## Values of maximum atomic spin moment and defect formation energy for point defects in crystals that contain mercury

Each row of the table is one of 6 point defects in crystals that contain mercury. The columns hold maximum atomic spin moment and defect formation energy, and these were computed in the unnamed code with PBE.

```
crystal      crystal structure                                                                        defect  max. spin moment of an atom (μB)  defect formation energy (eV)
FeHgPt2                 P4/mmm                                                  Hg vacancy, cell of 31 atoms                             3.167                          -0.2
MnHg                 CsCl type                                           Hg-on-Mn antisite, cell of 32 atoms                             3.875                           0.0
Hg2TeS                   P-4m2  Te-on-Hg antisite, −0.5% biaxial strain in the (001) plane, cell of 32 atoms                             0.433                           1.6
AlInHgSe2S2                 C2                                                  In vacancy, cell of 34 atoms                             0.259                           3.3
MnHgO3        cubic perovskite                                                  Mn vacancy, cell of 39 atoms                             2.182                           6.9
Mg2ZnHgO4                 Amm2                                                  Mg vacancy, cell of 31 atoms                             0.300                           7.4
```

Of all the crystals here, the Hg-on-Mn antisite in MnHg has the largest maximum atomic spin moment, with 3.875 μB. The smallest maximum atomic spin moment is found for the In vacancy in AlInHgSe2S2, with 0.259 μB. The defect formation energy and the maximum atomic spin moment tend to move in opposite directions. A crystal with a higher defect formation energy usually has a smaller maximum atomic spin moment. Not every pair fits. Compare the Hg-on-Mn antisite in MnHg (defect formation energy 0.0 eV, maximum atomic spin moment 3.875 μB) with the Hg vacancy in FeHgPt2 (defect formation energy -0.2 eV, maximum atomic spin moment 3.167 μB). The defect formation energy is higher for the Hg-on-Mn antisite in MnHg, and yet the maximum atomic spin moment is larger. We treat the defects as neutral. Each energy assumes that atoms are exchanged with the pure elements.